**Band gaps for a set of crystals that contain caesium**

Listed: band gaps of 13 crystals that contain caesium, computed with HSE06 in the unnamed code. The geometries used here come from an earlier relaxation with PBEsol. The mean atomic mass column is fixed by composition and is not a result of the calculations.

\begin{tabular}{lrr}
\hline
crystal & mean atomic mass (u) & band gap (eV) \\
\hline
CsNa3S2 (C2/m) & 44.3 & 2.925 \\
Cs3AlF6 (Fm-3m) & 54.0 & 8.721 \\
Cs2NbW2SbO12 (C2/m) & 57.8 & 4.272 \\
Cs4ZrGeCl12 (R-3m) & 62.3 & 3.967 \\
Cs4P2S5 (Cm) & 68.5 & 2.989 \\
Cs4Cr2S5 (Cm) & 72.4 & 1.901 \\
Cs2TiBr3Cl3 (R3m) & 73.3 & 2.867 \\
Cs2CuAgO2 (C2/m) & 78.2 & 2.349 \\
CsPbF3 (cubic perovskite) & 79.4 & 3.705 \\
CsAg3S2 (C2/m) & 86.8 & 1.367 \\
CsSnBr3 (cubic perovskite) & 98.3 & 0.661 \\
Cs3SnPb2Br9 (P-3m1) & 110.1 & 1.564 \\
Cs2Pb2I2BrCl3 (Pmmm) & 112.0 & 1.928 \\
\hline
\end{tabular}

Where the mean atomic mass is higher, the band gap is usually smaller. Compare Cs4ZrGeCl12 (mean atomic mass 62.3 u, band gap 3.967 eV) with CsNa3S2 (mean atomic mass 44.3 u, band gap 2.925 eV). Cs4ZrGeCl12 has the higher mean atomic mass, yet the larger band gap.

Averaged over the 4 crystals that contain bromine, the band gap is 1.755 eV. Over the remaining crystals it is 3.577 eV. The band gap ranges from 0.661 eV for CsSnBr3 to 8.721 eV for Cs3AlF6.